The density of states near the Fermi level and net spin moment per atom given here for 6 crystals of 5 elements were obtained by calculation, with PBE as the method and CP2K as the code. Before these calculations, the crystal structures had been relaxed with a different method, PBEsol.

| crystal | structure | DOS within 0.2 eV of the Fermi level (states/eV per atom) | net moment per atom (μB) |
|---|---|---|---|
| SrCaRuSnO6 | P4mm | 0.4 | 0.00 |
| VNi2Pd3SiGe2 | Pm | 0.8 | 0.00 |
| MnAl5Co2NiPt | Pm | 0.5 | 0.09 |
| SrCaHfIrO6 | I-4 | 0.4 | 0.09 |
| BaYCrCuO5 | P4mm | 0.3 | 0.31 |
| BaYMnCuO5 | P4mm | 0.2 | 0.41 |

In general, a higher density of states near the Fermi level goes along with a smaller net spin moment per atom in these crystals, with some exceptions. One exception is MnAl5Co2NiPt compared with SrCaRuSnO6. Although the density of states near the Fermi level of MnAl5Co2NiPt is higher, at 0.5 states/eV per atom against 0.4 states/eV per atom, its net spin moment per atom of 0.09 μB is larger than the 0.00 μB of SrCaRuSnO6.